### Minimum direct gap and effective electron mass calculated for crystals that contain indium

For each of 9 crystals that contain indium, the following table gives the minimum direct gap and effective electron mass as calculated with LDA in FLEUR. Prior to computing the properties, each structure was relaxed with PBEsol.

\begin{tabular}{lrrr}
\hline
crystal & structure & minimum direct gap (eV) & electron mass (mₑ) \\
\hline
ScInO3 & R32 & 3.06 & 0.351 \\
ScInO3 & P3m1 & 2.15 & 0.347 \\
Lu2InN3 & P-3m1 & 1.93 & 0.383 \\
YGaInN3 & P3m1 & 1.43 & 0.152 \\
InI & Cmcm & 0.97 & 0.184 \\
AlGaInN3 & P3m1 & 0.86 & 0.139 \\
AlInAsP & R3m & 0.63 & 0.068 \\
AlInAs2 & P-4m2 & 0.50 & 0.043 \\
Sc3In2N5 & I4/mmm & 0.47 & 0.285 \\
\hline
\end{tabular}

Crystals with a larger minimum direct gap tend to have a larger effective electron mass as well. One deviation concerns AlGaInN3 and Sc3In2N5, where the minimum direct gap is larger for AlGaInN3 (0.86 eV, compared with 0.47 eV for Sc3In2N5) but the effective electron mass of AlGaInN3 (0.139 mₑ) is smaller than that of Sc3In2N5 (0.285 mₑ).